For 9 crystals of space group R-3m that contain germanium, the table gives the elastic constant C33 and maximum zone-centre phonon frequency without LO shift as calculated with PBE in the unnamed plane-wave code.

```
crystal   C33 (GPa)  max. phonon at Γ, no LO shift (cm⁻¹)
Ge3Sn3N8     396.98                                   721
Hf3Ge3N8     391.19                                   757
Zr3Ge3N8     363.65                                   741
HfGeN2       329.02                                   551
ZrGeN2       316.56                                   525
Ge2B13       311.57                                   929
GeSnN2       212.73                                   440
SiGe         162.70                                   469
Ge2SeS       103.58                                   191
```

Among these crystals, Ge3Sn3N8 has the highest elastic constant C33, at 396.98 GPa, and Ge2SeS the lowest elastic constant C33, at 103.58 GPa. In general, the elastic constant C33 is higher for crystals whose maximum zone-centre phonon frequency without LO shift is higher. One exception is Ge2B13, whose maximum zone-centre phonon frequency without LO shift (929 cm⁻¹) is higher than that of Ge3Sn3N8 (721 cm⁻¹) while its elastic constant C33 (311.57 GPa) is lower than that of Ge3Sn3N8 (396.98 GPa).